Here are mean nearest-neighbour distance and ionisation energy for 10 films with (11-20) faces that contain antimony. Every value was calculated with PBE, using GPAW.

| crystal | crystal structure | film | mean nearest-neighbour distance (Å) | ionisation energy (eV) |
|---|---|---|---|---|
| AlBSbAs(11-20) | R3m | 3.9 Å | 2.17 | 5.187 |
| AlInSbP(11-20) | R3m | 4.3 Å | 2.46 | 5.353 |
| AlGa2SbAs2(11-20) | P3m1 | 4.2 Å | 2.47 | 5.220 |
| Al2SbAs(11-20) | R3m | 10.6 Å | 2.52 | 4.979 |
| GaInSbAs(11-20) | R3m | 4.4 Å | 2.55 | 4.993 |
| GaIn2SbAs2(11-20) | P3m1 | 4.4 Å | 2.57 | 5.084 |
| AlGa2Sb2As(11-20) | P3m1 | 6.5 Å | 2.58 | 4.861 |
| InAlSb2(11-20) | P3m1 | 9.1 Å | 2.72 | 4.896 |
| GaInSb2(11-20) | R3m | 6.8 Å | 2.73 | 4.626 |
| AlInBiSb(11-20) | R3m | 6.9 Å | 2.75 | 4.543 |

For AlInBiSb(11-20) the ionisation energy is 4.543 eV, the lowest in the set, whereas AlInSbP(11-20) reaches 5.353 eV, the highest. Crystals with a higher ionisation energy mostly have a smaller mean nearest-neighbour distance, though not in every case. Not every crystal follows the trend. For GaIn2SbAs2(11-20) the ionisation energy is 5.084 eV, higher than the 4.979 eV of Al2SbAs(11-20), and still its mean nearest-neighbour distance (2.57 Å) is larger than that of Al2SbAs(11-20) (2.52 Å).